**Point defects in crystals that contain nitrogen: outward shift of the neighbours, defect formation energy and maximum shift of a host atom**

The table lists the outward shift of the neighbours, defect formation energy and maximum shift of a host atom of 17 point defects in crystals that contain nitrogen, calculated with MACE-MPA-0 in MACE.

```json
[
  {"crystal": "In6P5N", "crystal structure": "C222", "defect": "P vacancy (site 1 of 3), cell of 23 atoms", "mean outward shift of neighbours (Å)": -0.2, "defect formation energy (eV)": 1.782, "max. shift of a host atom (Å)": 0.56},
  {"crystal": "Al2PN", "crystal structure": "P3m1", "defect": "Al vacancy (4-fold site), cell of 35 atoms", "mean outward shift of neighbours (Å)": 0.3, "defect formation energy (eV)": 2.610, "max. shift of a host atom (Å)": 0.53},
  {"crystal": "Ga5InN6", "crystal structure": "P3m1", "defect": "N vacancy (site 5 of 6), cell of 35 atoms", "mean outward shift of neighbours (Å)": -0.1, "defect formation energy (eV)": 2.606, "max. shift of a host atom (Å)": 0.26},
  {"crystal": "In2SN", "crystal structure": "R-3m", "defect": "S-on-N antisite, cell of 28 atoms", "mean outward shift of neighbours (Å)": 0.2, "defect formation energy (eV)": -1.148, "max. shift of a host atom (Å)": 0.25},
  {"crystal": "YSc2GaN4", "crystal structure": "Pmmm", "defect": "Ga vacancy, cell of 31 atoms", "mean outward shift of neighbours (Å)": 0.1, "defect formation energy (eV)": 4.225, "max. shift of a host atom (Å)": 0.24},
  {"crystal": "InAlN2", "crystal structure": "I-42d", "defect": "In vacancy, cell of 31 atoms", "mean outward shift of neighbours (Å)": 0.2, "defect formation energy (eV)": 5.408, "max. shift of a host atom (Å)": 0.19},
  {"crystal": "ScInN2", "crystal structure": "P3m1", "defect": "In vacancy, −2% biaxial strain in the (0001) plane, cell of 35 atoms", "mean outward shift of neighbours (Å)": 0.2, "defect formation energy (eV)": 3.295, "max. shift of a host atom (Å)": 0.19},
  {"crystal": "GaInN2", "crystal structure": "P3m1", "defect": "N vacancy (site 2 of 6), cell of 35 atoms", "mean outward shift of neighbours (Å)": -0.1, "defect formation energy (eV)": 1.202, "max. shift of a host atom (Å)": 0.19},
  {"crystal": "Si5GeN8", "crystal structure": "R-3m", "defect": "Si vacancy (4-fold site), cell of 27 atoms", "mean outward shift of neighbours (Å)": 0.1, "defect formation energy (eV)": 7.976, "max. shift of a host atom (Å)": 0.19},
  {"crystal": "Sc4AlN5", "crystal structure": "R-3m", "defect": "Al vacancy, cell of 39 atoms", "mean outward shift of neighbours (Å)": 0.1, "defect formation energy (eV)": 6.770, "max. shift of a host atom (Å)": 0.14},
  {"crystal": "MoN", "crystal structure": "P6_3mc", "defect": "Mo vacancy (site 1 of 2), cell of 31 atoms", "mean outward shift of neighbours (Å)": 0.0, "defect formation energy (eV)": 0.967, "max. shift of a host atom (Å)": 0.14},
  {"crystal": "YSc4N5", "crystal structure": "I4/m", "defect": "Y vacancy, cell of 39 atoms", "mean outward shift of neighbours (Å)": 0.1, "defect formation energy (eV)": 7.273, "max. shift of a host atom (Å)": 0.13},
  {"crystal": "Hf2Ti3C2N3", "crystal structure": "R3m", "defect": "Ti vacancy (site 3 of 3), cell of 39 atoms", "mean outward shift of neighbours (Å)": 0.1, "defect formation energy (eV)": 5.598, "max. shift of a host atom (Å)": 0.11},
  {"crystal": "Si2GeN4", "crystal structure": "I-42d", "defect": "Si-on-Ge antisite, cell of 28 atoms", "mean outward shift of neighbours (Å)": -0.1, "defect formation energy (eV)": -2.302, "max. shift of a host atom (Å)": 0.09},
  {"crystal": "Hf4AlN3", "crystal structure": "P6_3/mmc", "defect": "N vacancy (site 1 of 2), cell of 47 atoms", "mean outward shift of neighbours (Å)": 0.0, "defect formation energy (eV)": 3.658, "max. shift of a host atom (Å)": 0.05},
  {"crystal": "Ta2NbVN4", "crystal structure": "Cm", "defect": "V-on-Ta antisite (site 1 of 2), cell of 24 atoms", "mean outward shift of neighbours (Å)": 0.0, "defect formation energy (eV)": 0.543, "max. shift of a host atom (Å)": 0.04},
  {"crystal": "Nb2Mo2CN3", "crystal structure": "P3m1", "defect": "C-on-N antisite (site 2 of 3), cell of 32 atoms", "mean outward shift of neighbours (Å)": 0.0, "defect formation energy (eV)": 0.498, "max. shift of a host atom (Å)": 0.03}
]
```

Of these crystals, the P vacancy in In6P5N has the largest maximum shift of a host atom, at 0.56 Å, and the C-on-N antisite in Nb2Mo2CN3 the smallest maximum shift of a host atom, at 0.03 Å. In this table, the outward shift of the neighbours does not follow the maximum shift of a host atom in any clear way.